Calculated with MACE-MPA-0 in MACE, the elastic constant C44 and shear modulus of 11 crystals of three elements are collected in the table below. The column of mean atomic mass needs no calculation, since it follows from the formula.

```
crystal           structure  mean atomic mass (u)  C44 (GPa)  shear modulus (GPa)
Cs3PtO2            P4_2/mnm                   104        3.4                 7.75
TiNiSi         half-Heusler                    45       79.7                70.73
CsSnBr3    cubic perovskite                    98        6.1                 9.33
Ga3In5Ir4             P-43m                   129        6.4                 9.84
ZrCu2Ag             Heusler                    82       71.3                37.84
MgZn4O5               I-4m2                    37       66.7                43.05
Cs2BrCl              P4/mmm                    95        3.6                 6.30
Mg3Te2Se              P-3m1                    68       27.4                27.51
ZrNbMo2             Heusler                    94        4.3                24.99
Co3MoGe4                 R3                    70       79.3                77.56
Co7W3Mo3                R3m                    96       84.9               101.87
```

The shear modulus ranges from 6.30 GPa for Cs2BrCl to 101.87 GPa for Co7W3Mo3. Taken over the whole table, a higher shear modulus is mostly found together with a higher elastic constant C44. With an elastic constant C44 of 79.7 GPa, TiNiSi exceeds Co3MoGe4 (79.3 GPa) in this respect, yet the shear modulus of TiNiSi, 70.73 GPa, is lower than that of Co3MoGe4, 77.56 GPa. On average, the shear modulus is 68.14 GPa for the 3 crystals that contain molybdenum and 26.54 GPa for the rest.